### Worked example: densities of states near the Fermi level of crystals of space group P4/mmm

Consider the following 16 crystals of space group P4/mmm. Their densities of states near the Fermi level were calculated using GPAW 26.7.0 at the r2SCAN level, and the results are given in the table. Before these calculations were made, each structure was relaxed using PBE. We should add that the mean atomic mass comes from the formula of each crystal rather than from the calculations.

| crystal | DOS within 0.2 eV of the Fermi level (states/eV per atom) | mean atomic mass (u) |
|---|---|---|
| CuScO2 | 0.305 | 35.12 |
| Al5Ni3Cu2 | 0.262 | 43.81 |
| AlFeNi2 | 0.624 | 50.05 |
| La2AlRuO6 | 0.254 | 50.19 |
| ZrNbC2 | 0.298 | 52.04 |
| AlGaCo2 | 0.461 | 53.64 |
| Mn3Zn2Al | 0.544 | 53.76 |
| ZnNiCu2 | 0.274 | 62.79 |
| TiZnGa2 | 0.271 | 63.17 |
| ScGa5Co | 0.278 | 64.64 |
| Ga2Fe | 0.288 | 65.10 |
| YGa5Co | 0.263 | 70.92 |
| NiMo | 1.017 | 77.32 |
| Sc2PI3 | 0.386 | 83.60 |
| GaNi3Hg2 | 0.523 | 107.83 |
| TaGa | 0.395 | 125.34 |

Knowing the mean atomic mass of a crystal in this table tells us little about its density of states near the Fermi level. Compare AlFeNi2 and La2AlRuO6. Their mean atomic masses are nearly equal (50.05 u and 50.19 u), whereas the density of states near the Fermi level is 0.624 states/eV per atom for the one and 0.254 states/eV per atom for the other. Looking down the density of states near the Fermi level column, the values run from 0.254 states/eV per atom for La2AlRuO6 up to 1.017 states/eV per atom for NiMo.